This table contains 17 films that contain selenium together with their ionisation energy and minimum direct gap. None of the values were taken from elsewhere, since I calculated all of them with HSE06 in VASP. For the geometry of each crystal I used structures relaxed earlier with r2SCAN.

```
crystal            crystal structure    film  ionisation energy (eV)  minimum direct gap (eV)
SnSe(001)                  rock salt  12.0 Å                     4.5                     1.08
CuBiSeO(100)                  P4/nmm   9.7 Å                     4.7                     0.71
SnPb2Te2Se(100)                 Imm2   4.4 Å                     4.7                     1.49
Sc2GeTe3Se(010)                 Imm2   8.7 Å                     4.8                     1.23
SnPb2Se3(100)                   Immm   8.5 Å                     4.8                     1.54
PbSe(001)                  rock salt   6.2 Å                     4.8                     1.96
PbSe2(100)                    I4/mcm   6.4 Å                     5.2                     0.65
Al2CuAsSe2(100)                I-4m2   3.9 Å                     5.4                     1.82
LaSeF(11-20)                P6_3/mmc   8.4 Å                     5.5                     3.01
GaCuSe2(110)                   I-42d   7.9 Å                     5.8                     2.19
ZnCd4Te4Se(11-20)                R3m   8.9 Å                     5.9                     2.20
Zn5Te4Se(010)                     Cm   4.2 Å                     6.0                     3.30
GaTlSe2(100)                  I4/mcm  11.9 Å                     6.2                     1.30
CdHgSeS(11-20)                  P3m1   8.5 Å                     6.3                     2.07
Zn2BeSe2S(11-20)                P3m1   9.5 Å                     6.4                     3.44
Cd3SeS2(100)                    Imm2   8.4 Å                     6.5                     2.55
Be4CdSe2S3(11-20)                R3m   3.6 Å                     7.1                     4.30
```

When I compared the ionisation energy with the minimum direct gap, a higher ionisation energy was most of the time linked to a larger minimum direct gap. An example that breaks the pattern is PbSe2(100) compared with SnPb2Te2Se(100). Its ionisation energy (5.2 eV) is higher than that of SnPb2Te2Se(100) (4.7 eV), and still its minimum direct gap (0.65 eV) is smaller than the 1.49 eV of SnPb2Te2Se(100).